# Data brief on point defects in crystals that contain bromine: outward shift of the neighbours, maximum shift of a host atom, gap between filled and empty levels and defect formation energy

This brief covers 11 point defects in crystals that contain bromine. The outward shift of the neighbours, maximum shift of a host atom, gap between filled and empty levels and defect formation energy in the table come from my PBEsol calculations in the unnamed plane-wave code.

```
crystal        crystal structure                                                                 defect  mean outward shift of neighbours (Å)  max. shift of a host atom (Å)  gap between filled and empty levels (eV)  defect formation energy (eV)
Cs3Rb3IBr2Cl3               Cmm2  Cs vacancy (next to 2 Br, 4 Cl, 4 Cs, 2 I and 2 Rb), cell of 35 atoms                                   0.0                            0.6                                     0.000                          3.98
MoTe4Br                        –                      Te vacancy (site 1 of 4), sheet, cell of 35 atoms                                  -0.2                            0.5                                     0.688                          1.91
CsVBr3                  P6_3/mmc                                            V vacancy, cell of 29 atoms                                   0.3                            0.4                                     0.256                         -0.91
Na2BrF                      R-3m                                           Na vacancy, cell of 51 atoms                                   0.3                            0.3                                     0.000                          3.32
Na3Li3CdBr8                 C2/m                             Li vacancy (site 2 of 2), cell of 29 atoms                                   0.2                            0.2                                     0.000                          3.94
K4Br3Cl                    Im-3m                                            K vacancy, cell of 31 atoms                                   0.1                            0.2                                     0.000                          4.11
CuAgBr2                    P-4m2                                    Ag-on-Cu antisite, cell of 32 atoms                                   0.2                            0.2                                     0.357                         -0.09
TiPBr                          –                              P-on-Ti antisite, sheet, cell of 36 atoms                                   0.1                            0.1                                     0.000                          1.97
Li5BrCl4                  I4/mmm                      Br-on-Cl antisite (site 2 of 2), cell of 50 atoms                                   0.1                            0.1                                     5.723                          0.49
Na6BrCl5                    C2/m                      Br-on-Cl antisite (site 1 of 3), cell of 36 atoms                                   0.1                            0.1                                     4.465                          0.39
Zr4BrN4Cl3                     –               Br-on-Cl antisite (site 2 of 2), sheet, cell of 36 atoms                                   0.0                            0.0                                     1.781                          0.37
```

Averaged over the 5 crystals that contain chlorine, the gap between filled and empty levels is 2.394 eV, against 0.217 eV for the rest. On the whole, a larger gap between filled and empty levels mostly comes with a lower defect formation energy here. Compare the Br-on-Cl antisite in Li5BrCl4 with the V vacancy in CsVBr3: the Br-on-Cl antisite in Li5BrCl4 has the larger gap between filled and empty levels (5.723 eV versus 0.256 eV), but a defect formation energy (0.49 eV) that is higher than that of the V vacancy in CsVBr3 (-0.91 eV). I treat the defects as neutral, with energies for exchange of atoms with the pure elements.